The table lists density and lattice parameter a for 14 crystals of space group Fm-3m that contain oxygen, calculated with r2SCAN+rVV10 in the unnamed plane-wave code.

| crystal | density (g/cm³) | a (Å) |
|---|---|---|
| Ba2TaBiO6 | 8.01 | 8.58 |
| Ba2ZrPbO6 | 7.35 | 8.46 |
| Ba2ZrSnO6 | 6.73 | 8.31 |
| Ba2TaAsO6 | 7.36 | 8.27 |
| Ba2ScTaO6 | 7.16 | 8.21 |
| ZrSnPb2O6 | 8.65 | 8.21 |
| ZrNbPb2O6 | 8.37 | 8.20 |
| Ba2ZrTiO6 | 6.21 | 8.17 |
| Ba2TaFeO6 | 7.62 | 8.09 |
| Ba2TaRuO6 | 8.21 | 8.08 |
| SrNb2PbO6 | 7.27 | 8.08 |
| ZrTiPb2O6 | 8.23 | 8.06 |
| Sr2TiSnO6 | 5.79 | 7.95 |
| Ca2TiSnO6 | 4.70 | 7.85 |

The highest density in the table belongs to ZrSnPb2O6, at 8.65 g/cm³. At the other end is Ca2TiSnO6, with 4.70 g/cm³. Knowing the lattice parameter a of a crystal in this table tells little about its density. For the 4 crystals that contain titanium, the mean density is 6.23 g/cm³. For all other crystals it is 7.67 g/cm³.